Calculated change in volume per atom and substitution energy of point defects in crystals that contain bismuth

This table contains 8 point defects in crystals that contain bismuth. Their change in volume per atom and substitution energy were computed in UPET with PET-MAD-S 1.6+D3(BJ).

| crystal | crystal structure | defect | change in volume (%) | substitution energy (eV) |
|---|---|---|---|---|
| BiSb3Te6 | R3m | Cl-doped, cell of 30 atoms | -0.2 | -0.617 |
| YScPt2Bi2 | P-4m2 | Sn-doped, cell of 24 atoms | -0.6 | -0.300 |
| Bi2Sb2Te5Se | P-1 | Pb-doped, cell of 30 atoms | 0.0 | -0.276 |
| Bi4Se3 | R-3m | Cl-doped, cell of 28 atoms | 0.3 | -0.058 |
| BiSBr | Pnma | Se-doped, cell of 24 atoms | 1.1 | 0.229 |
| GaInBiAs | R3m | Zn-doped, cell of 28 atoms | -2.0 | 0.273 |
| BiSb3Te5Se | R3m | I-doped, cell of 40 atoms | 1.4 | 0.302 |
| Li2NbBiO6 | R-3 | W-doped, cell of 40 atoms | -0.2 | 0.905 |

Of all entries, I-doped BiSb3Te5Se has the largest change in volume per atom, at 1.4 %, while Zn-doped GaInBiAs has the smallest, at -2.0 %. No clear relation between the substitution energy and the change in volume per atom is seen in this table. The mean change in volume per atom is 0.6 % for the 3 crystals that contain selenium and -0.4 % for all others. All defects are neutral. Their energies are given for atoms exchanged with the pure elements.